On the band gaps of crystals that contain oxygen

PBEsol calculations in CP2K give the band gaps shown below for 17 crystals that contain oxygen. Prior to these runs, each structure was relaxed with r2SCAN+D3(BJ). The column of mean atomic mass needs no calculation, since the formula fixes it.

| crystal | structure | mean atomic mass (u) | band gap (eV) |
|---|---|---|---|
| AlPO4 | I-42m | 20 | 4.81 |
| H3Se2C4NO | P-1 | 22 | 0.65 |
| CO2 | R-3c | 15 | 6.81 |
| ZnGa2SnO6 | P-6m2 | 42 | 0.00 |
| Hg2SO4 | P2/c | 71 | 1.86 |
| CO2 | Pnma | 15 | 6.80 |
| Hg4TeSO8 | P2 | 78 | 1.13 |
| H3C4O | P2_1/c | 8 | 2.80 |
| CO2 | Pbcn | 15 | 6.81 |
| MgTiO3 | P4mm | 24 | 2.89 |
| W4Se5O3 | Cm | 98 | 0.60 |
| SeCO | R3m | 36 | 3.88 |
| Hg2TeO4 | P2/c | 85 | 0.43 |
| HfZnGa2O6 | P-6m2 | 48 | 0.00 |
| ZnGeO3 | R3m | 37 | 0.00 |
| MgGeO3 | P4mm | 29 | 1.41 |
| CO2 | rutile | 15 | 6.77 |

- Where the mean atomic mass is higher, the band gap is usually smaller.
- Compared with ZnGeO3, Hg4TeSO8 has a higher mean atomic mass (78 u, 37 u) and still a larger band gap (1.13 eV, 0.00 eV).
- For the 7 entries that contain carbon, the mean band gap comes to 4.93 eV, compared with 1.31 eV for the rest.